Volume per atom and density of crystals of space group I-4m2

I ran PET-OMat-S calculations in UPET for 16 crystals of space group I-4m2. The table gives their volume per atom and density. The mean atomic mass is not a result of the calculations. It follows from the formula.

```
crystal	volume per atom (Å³)	mean atomic mass (u)	density (g/cm³)
CaMgTa2N4	11.196	60.3	8.94
MgZn2O3	12.338	33.8	4.55
HfTiO4	12.938	48.4	6.21
Si3GeC2	13.448	30.2	3.72
Hf4C2N	13.935	107.4	12.80
Si3GePb4C8	14.375	67.6	7.81
B8BiSb3As4	16.436	60.0	6.06
NaFeNiAs2	17.502	57.5	5.45
KFeNiAs2	19.877	60.7	5.07
BaCoCuAs2	20.792	81.9	6.54
In2GeS4	22.293	61.5	4.58
Be2Cd3TeS4	22.509	61.1	4.51
SiGe5	23.238	65.2	4.66
Al2BSb3	26.090	71.7	4.56
Ga2InSb3	32.144	103.3	5.33
GaIn2Bi3	38.161	154.4	6.72
```

GaIn2Bi3 has the largest volume per atom in the table, at 38.161 Å³. CaMgTa2N4 has the smallest, at 11.196 Å³. Crystals with a larger volume per atom mostly have a higher mean atomic mass as well. It is a tendency, not a strict rule. Be2Cd3TeS4 and Hf4C2N go against this. Be2Cd3TeS4 has the larger volume per atom, 22.509 Å³ against 13.935 Å³. Yet its mean atomic mass is lower, 61.1 u against 107.4 u. Split the table by whether the crystals contain indium. The 3 that do average 30.866 Å³ in volume per atom, the others 17.283 Å³.